Maximum zone-centre phonon frequency without LO shift and minimum optical phonon frequency of crystals of two elements

The following table collects maximum zone-centre phonon frequency without LO shift and minimum optical phonon frequency for 7 crystals of two elements. These are calculated values, obtained with EAM using LAMMPS.

```
crystal	structure	max. phonon at Γ, no LO shift (cm⁻¹)	min. optical phonon at Γ (cm⁻¹)
CuPt	R-3m	243	93.2
Al2Pt	antifluorite	245	214.8
WMo2	CdI2 type	254	158.5
TiAg3	P6_3/mmc	218	70.5
Ag2Au	CdI2 type	149	53.7
AlCu5	P2/m	303	93.9
Ag4Pt	Immm	182	60.5
```

If we compare the maximum zone-centre phonon frequency without LO shift with the minimum optical phonon frequency, we see a general tendency for a higher maximum zone-centre phonon frequency without LO shift to come with a higher minimum optical phonon frequency. The tendency is not without exceptions. Compare AlCu5 with Al2Pt: the maximum zone-centre phonon frequency without LO shift of AlCu5, 303 cm⁻¹, is higher than the 245 cm⁻¹ of Al2Pt, and yet the minimum optical phonon frequency of AlCu5, 93.9 cm⁻¹, is lower than that of Al2Pt, 214.8 cm⁻¹.

The minimum optical phonon frequency of Al2Pt, 214.8 cm⁻¹, is the highest in the table, while that of Ag2Au, 53.7 cm⁻¹, is the lowest. Although CuPt and Al2Pt differ little in maximum zone-centre phonon frequency without LO shift (243 cm⁻¹ against 245 cm⁻¹), their minimum optical phonon frequencies are clearly apart: 93.2 cm⁻¹ against 214.8 cm⁻¹. The 3 crystals that contain silver have a mean minimum optical phonon frequency of 61.6 cm⁻¹, while the others average 140.1 cm⁻¹.